# Computed minimum direct gap, longitudinal speed of sound and elastic constant C13 for crystals that contain yttrium

In VASP, with PBEsol, the minimum direct gap, longitudinal speed of sound and elastic constant C13 were calculated for 8 crystals that contain yttrium, and the table reports the results.

| crystal | structure | minimum direct gap (eV) | longitudinal speed of sound (km/s) | C13 (GPa) |
|---|---|---|---|---|
| Y2AlGaO6 | P-6m2 | 3.3 | 7.46 | 147.65 |
| YAl2GaN4 | P-42m | 2.5 | 7.35 | 140.04 |
| YbYAl2O6 | P-3m1 | 4.0 | 7.23 | 153.54 |
| Y2ScInN4 | I-4m2 | 0.7 | 7.21 | 111.90 |
| LuYAl2O6 | R3 | 4.2 | 6.92 | 121.63 |
| YGa2N3 | I-4m2 | 1.6 | 5.93 | 126.13 |
| YClO | P4/nmm | 4.9 | 5.41 | 65.69 |
| Y2Se3 | P-3m1 | 1.5 | 3.87 | 53.03 |

The longitudinal speed of sound ranges from 3.87 km/s for Y2Se3 to 7.46 km/s for Y2AlGaO6. In general, a higher longitudinal speed of sound goes with a higher elastic constant C13 in this table. Compare Y2ScInN4 and YGa2N3. Although the longitudinal speed of sound of Y2ScInN4 is higher (7.21 km/s against 5.93 km/s), its elastic constant C13 (111.90 GPa) is lower than the 126.13 GPa of YGa2N3. Calculations of this kind do not show whether all of these crystals can be made, and some exist only on paper.